Crystals that contain chlorine: maximum zone-centre phonon frequency without LO shift and effective electron mass

Take 11 crystals that contain chlorine. Their maximum zone-centre phonon frequency without LO shift and effective electron mass, as listed below, were obtained from PBEsol calculations in GPAW.

```
crystal	structure	max. phonon at Γ, no LO shift (cm⁻¹)	electron mass (mₑ)
CsSnCl3	cubic perovskite	81.29	0.12
LiTl2BiCl6	P4/mmm	260.20	0.19
TlCl	CsCl type	51.51	0.20
Mg2PCl	P-6m2	340.56	0.28
RbAgCl2	P4/mmm	233.36	0.32
Mg2BrCl3	P-6m2	346.69	0.36
Ba2AsCl	R-3m	150.53	0.42
Li3ICl2	I4/mmm	354.80	0.43
Na2HCl	R-3m	660.88	0.52
Ba2NCl	R-3m	359.53	0.54
Na6Te2ClO8F	Fm-3m	807.98	0.57
```

Na6Te2ClO8F has the largest effective electron mass here, 0.57 mₑ. CsSnCl3 has the smallest, 0.12 mₑ. Now compare the maximum zone-centre phonon frequency without LO shift with the effective electron mass. Crystals whose maximum zone-centre phonon frequency without LO shift is higher mostly have a larger effective electron mass too. This is a tendency, not a strict rule. Compare Mg2PCl with Ba2AsCl. The maximum zone-centre phonon frequency without LO shift is 340.56 cm⁻¹ for Mg2PCl and 150.53 cm⁻¹ for Ba2AsCl. The effective electron mass is 0.28 mₑ for Mg2PCl and 0.42 mₑ for Ba2AsCl. So here the trend breaks, since the effective electron mass of Mg2PCl is smaller.